**Table of maximum gap near the Fermi level and change in volume per atom for point defects in crystals that contain sulfur**

The following table contains the maximum gap near the Fermi level and change in volume per atom of 14 point defects in crystals that contain sulfur. None of the values are measured. They were obtained from calculations with r2SCAN in VASP.

| crystal | crystal structure | defect | max. gap near the Fermi level (eV) | change in volume (%) |
|---|---|---|---|---|
| Cs4Au6S5 | P31m | 25% Ba | 2.5 | -4.9 |
| NaLuS2 | R-3m | As-doped, cell of 28 atoms | 1.6 | 1.2 |
| SnS2 | Fd-3m | I-doped, cell of 48 atoms | 1.4 | 1.3 |
| Mg2Zn2Se3S | P3m1 | 25% Al | 1.3 | 1.5 |
| Cd3SeS2 | I-4m2 | Br-doped, cell of 30 atoms | 1.3 | 1.9 |
| Zn2SeS | P3m1 | 8.33% Sb | 1.2 | 0.9 |
| AlAgS2 | I-42d | Sb-doped, cell of 32 atoms | 1.1 | 2.4 |
| Cd3HgS4 | P-43m | Ga-doped, cell of 32 atoms | 1.1 | -0.6 |
| Cd6Se5S | Cm | 10% Cl | 1.0 | 1.6 |
| Cd2HgS3 | I-4m2 | Cl-doped, cell of 30 atoms | 0.8 | 2.0 |
| Zn2BeHg3S6 | Cm | 8.33% I | 0.8 | 7.5 |
| Ge2Se3S | C2 | 16.7% As | 0.6 | -2.4 |
| PbS | I4/mmm | 25% Sb, −0.5% biaxial strain in the (001) plane | 0.5 | -0.9 |
| GeSnTeS | R3m | 14.3% P | 0.3 | -0.6 |

The change in volume per atom does not follow the maximum gap near the Fermi level in any evident way here. The 3 crystals that contain zinc have a mean change in volume per atom of 3.3 %, compared with 0.1 % for the others. Of all the entries, Cs4Au6S5 with 25% Ba shows the smallest change in volume per atom and Zn2BeHg3S6 with 8.33% I the largest, with values of -4.9 % and 7.5 % respectively.